# Band gap and mean nearest-neighbour distance of crystals that contain magnesium from calculation

For 8 crystals that contain magnesium, the band gap and mean nearest-neighbour distance given in the table were obtained from PBE calculations performed with VASP. Unlike the other columns, the mean atomic mass was obtained from the formula rather than from the calculations.

\begin{tabular}{lrrr}
\hline
crystal & band gap (eV) & mean nearest-neighbour distance (Å) & mean atomic mass (u) \\
\hline
Mg3Hg4Se5S2 (R3m) & 0.0 & 2.60 & 95.30 \\
Mg6CuSn (Amm2) & 0.0 & 2.93 & 41.01 \\
MgCuNCl (I-4m2) & 0.0 & 2.12 & 34.33 \\
BaCaLiMgZn2 (Pm) & 0.0 & 3.06 & 56.57 \\
CaMg2 (P6\_3/mmc) & 0.0 & 3.25 & 29.56 \\
Mg2CdO3 (P3m1) & 1.0 & 2.02 & 34.84 \\
MgCdW2O8 (P2) & 3.1 & 1.91 & 52.70 \\
CaMg4PbS6O24 (P-3) & 4.9 & 1.60 & 25.58 \\
\hline
\end{tabular}

The largest mean nearest-neighbour distance in the table is found for CaMg2, at 3.25 Å, and the smallest for CaMg4PbS6O24, at 1.60 Å. The band gap tends to decrease as the mean nearest-neighbour distance increases, so that crystals whose mean nearest-neighbour distance is larger mostly show a smaller band gap.